## Calculated electron affinity, ionisation energy and minimum direct gap of single layers

All values in the table are calculated. They cover the electron affinity, ionisation energy and minimum direct gap of 6 single layers and come from PBE+D3(BJ) runs in GPAW. Relaxation of the structures had been done with PBEsol ahead of these runs.

| crystal | electron affinity (eV) | ionisation energy (eV) | minimum direct gap (eV) |
|---|---|---|---|
| MgCdCl4 | 3.490 | 8.08 | 4.6 |
| Na2SnH6O6 | 1.986 | 5.98 | 4.0 |
| BiAsS3 | 4.447 | 5.81 | 1.5 |
| Na2SnH6S6 | 2.790 | 5.61 | 2.8 |
| BiSbSe3 | 4.926 | 5.57 | 0.9 |
| Na2SnH6Se6 | 3.274 | 5.30 | 2.0 |

The ionisation energy ranges from 5.30 eV for Na2SnH6Se6 to 8.08 eV for MgCdCl4. The minimum direct gap generally follows the ionisation energy: where one is higher, the other is usually larger. Compare BiAsS3 and Na2SnH6S6: 5.81 eV against 5.61 eV for the ionisation energy, but 1.5 eV against 2.8 eV for the minimum direct gap, so the minimum direct gap of BiAsS3 is smaller despite its higher ionisation energy.